Using the unnamed code at the PBEsol0 level, I obtained the maximum gap near the Fermi level and change in volume per atom of 6 point defects in crystals that contain oxygen, as listed below.

| crystal | crystal structure | defect | max. gap near the Fermi level (eV) | change in volume (%) |
|---|---|---|---|---|
| BaBiO3 | C2/m | 12.5% As | 1.70 | -2.6 |
| Ti3PbO7 | P2_1/m | Sn-doped, cell of 44 atoms | 3.34 | -0.4 |
| BaZrO3 | cubic perovskite | H-doped, cell of 40 atoms | 4.91 | 0.2 |
| CaHf2PbO6 | Imm2 | Sr-doped, cell of 40 atoms | 5.19 | 0.7 |
| BaO | NiAs type | P-doped, cell of 48 atoms | 2.09 | 2.9 |
| CaGe2O5 | Pbam | P-doped, cell of 32 atoms | 2.42 | 5.0 |

In this table P-doped CaGe2O5 has the largest change in volume per atom, 5.0 %, and BaBiO3 with 12.5% As the smallest, -2.6 %. I looked for a connection between the change in volume per atom and the maximum gap near the Fermi level but see none that is clear.